The table below lists the change in volume per atom and distance to the site's neighbours of 10 point defects in crystals that contain indium, all calculated with r2SCAN in GPAW 26.7.0.

| crystal | crystal structure | defect | change in volume (%) | mean distance to neighbours (Å) |
|---|---|---|---|---|
| In2B3N5 | Imm2 | 20% C | 1.64 | 1.768 |
| InN | wurtzite | 25% O | 2.46 | 2.214 |
| GaInTe2 | I4/mcm | 25% S | -4.94 | 2.305 |
| AlInSbP | R3m | 25% Be | -3.39 | 2.403 |
| InCuSe2 | I-42d | 25% Si | -2.01 | 2.482 |
| AlIn3AsP3 | P3m1 | 8.33% Si | 0.47 | 2.511 |
| AlGaInAs3 | Cm | Ge-doped, cell of 24 atoms | 1.17 | 2.539 |
| InAs | wurtzite | 12.5% Si | -0.42 | 2.575 |
| In7Pt3 | Im-3m | 7.14% Ga | -1.55 | 2.829 |
| AlGaInSb3 | Cm | Sn-doped, cell of 24 atoms | 0.98 | 2.872 |

Looking down the change in volume per atom column, the largest value belongs to InN with 25% O (2.46 %) and the smallest to GaInTe2 with 25% S (-4.94 %). Sorting by distance to the site's neighbours leaves the change in volume per atom scattered without a clear pattern.